Mean nearest-neighbour distance, band gap and density of states near the Fermi level across a set of crystals of three elements

For 8 crystals of three elements, we calculated the mean nearest-neighbour distance, band gap and density of states near the Fermi level with PBE+U in the unnamed plane-wave code, and the results are listed in the table. Do not confuse the mean atomic mass with the calculated values. It is taken from the formula.

| crystal | structure | mean nearest-neighbour distance (Å) | band gap (eV) | DOS within 0.2 eV of the Fermi level (states/eV per atom) | mean atomic mass (u) |
|---|---|---|---|---|---|
| YTiO3 | cubic perovskite | 2.1100 | 0.00 | 0.430 | 37 |
| Cu2SeS | P-6m2 | 2.5480 | 0.00 | 0.644 | 60 |
| DyNiSb | half-Heusler | 2.7616 | 0.00 | 2.511 | 114 |
| Cu2SeO | P-6m2 | 2.3061 | 0.00 | 0.693 | 56 |
| NbMoO4 | Cmmm | 1.9935 | 0.00 | 0.564 | 42 |
| NbRuO4 | Cmmm | 2.0144 | 0.00 | 0.572 | 43 |
| Cu2TeSe | P-6m2 | 2.6415 | 0.00 | 0.545 | 83 |
| MnInO3 | P6_3/mmc | 2.0181 | 0.00 | 0.071 | 44 |

Of all the crystals listed, DyNiSb has the largest mean nearest-neighbour distance (2.7616 Å) and NbMoO4 the smallest (1.9935 Å). A higher mean atomic mass usually goes with a larger mean nearest-neighbour distance in this table. This is a tendency, and it has exceptions. NbRuO4 and YTiO3 run against this: NbRuO4 has the higher mean atomic mass (43 u against 37 u), yet its mean nearest-neighbour distance is smaller (2.0144 Å against 2.1100 Å).